### Crystals of space group R3: effective electron mass, lattice parameter a and formation energy

For 16 crystals of space group R3, the effective electron mass, lattice parameter a and formation energy were calculated with AM05, using SIESTA, and are given in the following table. The mean atomic mass is determined by the formula alone and requires no calculation.

| crystal | electron mass (mₑ) | mean atomic mass (u) | a (Å) | formation energy (eV/atom) |
|---|---|---|---|---|
| La2YScO6 | 1.41 | 50.77 | 5.873 | −3.52 |
| La3ScO6 | 0.83 | 55.77 | 6.000 | −3.41 |
| YScAl2O6 | 0.67 | 28.38 | 5.207 | −3.21 |
| LuAl2InO6 | 0.35 | 43.97 | 5.205 | −2.77 |
| NaLiTa2O6 | 0.82 | 48.78 | 5.364 | −2.69 |
| NaLiTaNbO6 | 1.13 | 39.98 | 5.363 | −2.62 |
| Mg2HfGeO6 | 0.49 | 39.57 | 5.186 | −2.62 |
| Mg2ZrGeO6 | 0.70 | 30.85 | 5.204 | −2.58 |
| Li2ZrMoO6 | 2.75 | 29.70 | 5.262 | −2.47 |
| AlGa2InO6 | 0.23 | 37.72 | 5.114 | −2.04 |
| Cd2SiSnO6 | 0.19 | 46.76 | 5.444 | −1.60 |
| Li2BiPO6 | 0.54 | 34.98 | 5.133 | −1.58 |
| Zn2GeSnO6 | 0.19 | 41.81 | 5.195 | −1.51 |
| Li2BiSbO6 | 0.44 | 44.06 | 5.433 | −1.34 |
| Li2BiAsO6 | 0.48 | 39.38 | 5.261 | −1.30 |
| Ga2BN3 | 0.35 | 32.05 | 5.160 | −0.70 |

The largest lattice parameter a in the table belongs to La3ScO6, with 6.000 Å, and the smallest to AlGa2InO6, with 5.114 Å. The mean atomic mass and the lattice parameter a tend to rise together across the table.

A counterexample is provided by Mg2HfGeO6 and Li2ZrMoO6. The mean atomic mass is 39.57 u for Mg2HfGeO6 and 29.70 u for Li2ZrMoO6, so that of Mg2HfGeO6 is higher. The lattice parameter a is 5.186 Å for Mg2HfGeO6 and 5.262 Å for Li2ZrMoO6, so that of Mg2HfGeO6 is smaller. Of the crystals listed, 3 contain scandium. Their mean lattice parameter a is 5.693 Å, while that of the others is 5.256 Å.